For 9 point defects in crystals that contain oxygen, the defect formation energy, maximum shift of a host atom, gap between filled and empty levels and outward shift of the neighbours were calculated with vdW-DF-cx, using SIESTA, and are collected in the table.

| crystal | crystal structure | defect | defect formation energy (eV) | max. shift of a host atom (Å) | gap between filled and empty levels (eV) | mean outward shift of neighbours (Å) |
|---|---|---|---|---|---|---|
| NiO | P4_2/mmc | O vacancy, cell of 31 atoms | 3.596 | 0.15 | 0.00 | −0.145 |
| Li8PbO6 | R-3 | Li vacancy (3-fold site), cell of 29 atoms | 4.347 | 0.21 | 0.00 | 0.181 |
| NiSnCl2O2 | Pmm2 | Cl vacancy (next to 2 Ni), cell of 23 atoms | 2.764 | 0.21 | 0.00 | 0.058 |
| LiCu3O2 | R-3m | Li vacancy, cell of 23 atoms | 2.813 | 0.22 | 0.00 | −0.217 |
| KCaCO3F | P-6m2 | O vacancy, cell of 27 atoms | 4.718 | 0.24 | 3.36 | −0.240 |
| MgZn2O3 | I-4m2 | O vacancy (next to 2 Mg and 2 Zn), cell of 29 atoms | 5.252 | 0.28 | 2.00 | −0.130 |
| Ba2TiPbO6 | Fm-3m | O vacancy, cell of 29 atoms | 2.452 | 0.48 | 0.69 | −0.162 |
| ZrTi2Pb3O9 | Pm | Pb vacancy (6-fold site), cell of 29 atoms | 4.713 | 0.59 | 0.53 | 0.207 |
| Sn3PbO8 | Cmmm | O vacancy (site 2 of 3), cell of 23 atoms | 2.372 | 0.71 | 0.74 | −0.094 |

In general, the maximum shift of a host atom is larger where the gap between filled and empty levels is larger. An exception is seen for the O vacancy in KCaCO3F and the Pb vacancy in ZrTi2Pb3O9: the O vacancy in KCaCO3F has the larger gap between filled and empty levels of the two (3.36 eV against 0.53 eV), yet its maximum shift of a host atom is smaller (0.24 Å against 0.59 Å). At the top of the range in maximum shift of a host atom stands the O vacancy in Sn3PbO8 with 0.71 Å. At the bottom stands the O vacancy in NiO with 0.15 Å. Averaged over the 4 crystals that contain lead, the maximum shift of a host atom is 0.50 Å. The remaining crystals average 0.22 Å.